### Computed outward shift of the neighbours and maximum shift of a host atom of point defects in crystals that contain selenium

For 15 point defects in crystals that contain selenium, the outward shift of the neighbours and maximum shift of a host atom given here were obtained from calculations with PBE+D3(BJ), performed in VASP 6.6.1.

| crystal | crystal structure | defect | mean outward shift of neighbours (Å) | max. shift of a host atom (Å) |
|---|---|---|---|---|
| Ga4In4Se5S3 | Pm | In vacancy (next to 1 Ga and 3 Se), cell of 31 atoms | -0.38 | 1.43 |
| InSe | P-6m2 | In vacancy (site 1 of 2), cell of 31 atoms | -0.74 | 1.35 |
| Al3Ga5Se6S2 | P3m1 | Al vacancy (site 1 of 3), cell of 47 atoms | 0.03 | 0.77 |
| SnSeS | P3m1 | S vacancy (site 4 of 4), cell of 35 atoms | 0.05 | 0.63 |
| GaIn3TeSe3 | P3m1 | Ga-on-Te antisite, cell of 32 atoms | -0.35 | 0.36 |
| NbFeSe4 | P-6m2 | Se vacancy (next to 3 Nb), cell of 23 atoms | 0.14 | 0.26 |
| Sb4Te3Se3 | Cm | Sb vacancy (site 3 of 4), cell of 29 atoms | -0.03 | 0.23 |
| Sb4SeS5 | Cm | Sb vacancy (site 4 of 4), cell of 29 atoms | 0.02 | 0.17 |
| In4Te2SeS | P3m1 | In-on-Se antisite, cell of 32 atoms | 0.01 | 0.17 |
| W4TeSe7 | Pm | Se vacancy (site 7 of 7), cell of 23 atoms | -0.08 | 0.14 |
| PtSe2 | CdI2 type | Se-on-Pt antisite, −2% biaxial strain in the (0001) plane, cell of 27 atoms | 0.11 | 0.11 |
| HfSeS | P-3m1 | Se vacancy, cell of 23 atoms | 0.05 | 0.05 |
| W3MoSe5S3 | P3m1 | S vacancy (site 2 of 3), cell of 35 atoms | -0.04 | 0.04 |
| In2SeS | Cm | S-on-Se antisite (site 2 of 3), cell of 36 atoms | -0.04 | 0.04 |
| WSeS | P-3m1 | S vacancy (site 1 of 2), cell of 35 atoms | -0.03 | 0.04 |

The maximum shift of a host atom does not follow the outward shift of the neighbours in any recognizable way across the crystals listed. Taken as a group, the 3 crystals that contain gallium reach a mean maximum shift of a host atom of 0.85 Å. The mean for the rest of the table is 0.27 Å.